This page collects the effective hole mass and band gap of 7 single layers, as calculated with LDA in FLEUR. Structures were not relaxed in these runs but taken from a prior relaxation with PBEsol.

| crystal | hole mass (mₑ) | band gap (eV) |
|---|---|---|
| ZrHf2S6 | 0.23 | 0.994 |
| ZrSn2S6 | 0.32 | 0.814 |
| Ge4TeSe3 | 0.12 | 0.809 |
| GeTe | 0.08 | 0.638 |
| GeSnBi4Te8 | 0.56 | 0.591 |
| SnTe | 0.05 | 0.557 |
| GeSnBi4S8 | 0.72 | 0.517 |

In this set, GeSnBi4S8 has the smallest band gap, at 0.517 eV, and ZrHf2S6 the largest band gap, at 0.994 eV. The table shows no clear relationship between the effective hole mass and the band gap. The 4 crystals that contain tin have a mean band gap of 0.620 eV, compared with 0.814 eV for the rest.